Listed below are 9 zinc vacancies together with their maximum atomic spin moment and gap between filled and empty levels. These quantities were computed with HSE06, and the calculations were run in VASP. The calculations rest on crystal structures obtained beforehand by relaxation with PBEsol.

| crystal | crystal structure | defect | max. spin moment of an atom (μB) | gap between filled and empty levels (eV) |
|---|---|---|---|---|
| MgZnCd2O4 | P3m1 | Zn vacancy, cell of 31 atoms | 0.47 | 0.433 |
| Zn4SiSnO8 | I-4 | Zn vacancy, cell of 27 atoms | 0.66 | 0.423 |
| MgZn3O4 | Amm2 | Zn vacancy (site 1 of 2), cell of 31 atoms | 0.51 | 0.384 |
| Mg2Zn3O5 | R3m | Zn vacancy (site 3 of 3), cell of 29 atoms | 0.41 | 0.135 |
| Zn2SeS | Cm | Zn vacancy (site 1 of 6), cell of 35 atoms | 0.29 | 0.121 |
| CdZnS2 | P3m1 | Zn vacancy (site 2 of 2), cell of 31 atoms | 0.29 | 0.000 |
| MgZn2O3 | C2/m | Zn vacancy (site 2 of 2), cell of 23 atoms | 0.24 | 0.000 |
| ZnCdTe2 | I-42d | Zn vacancy, cell of 31 atoms | 0.21 | 0.000 |
| MgZnO2 | P4/mmm | Zn vacancy, cell of 31 atoms | 0.18 | 0.000 |

Taken as a group, the 6 crystals that contain oxygen reach a mean gap between filled and empty levels of 0.229 eV. The mean for the rest of the table is 0.040 eV. The table shows a tendency for the maximum atomic spin moment to increase along with the gap between filled and empty levels, such that crystals with a larger gap between filled and empty levels mostly have a larger maximum atomic spin moment. The Zn vacancy in MgZnCd2O4 and the Zn vacancy in Zn4SiSnO8 do not follow the tendency. The gap between filled and empty levels is 0.433 eV for the Zn vacancy in MgZnCd2O4 and 0.423 eV for the Zn vacancy in Zn4SiSnO8, so larger for the Zn vacancy in MgZnCd2O4, while the maximum atomic spin moment of the Zn vacancy in MgZnCd2O4 (0.47 μB) is smaller than that of the Zn vacancy in Zn4SiSnO8 (0.66 μB).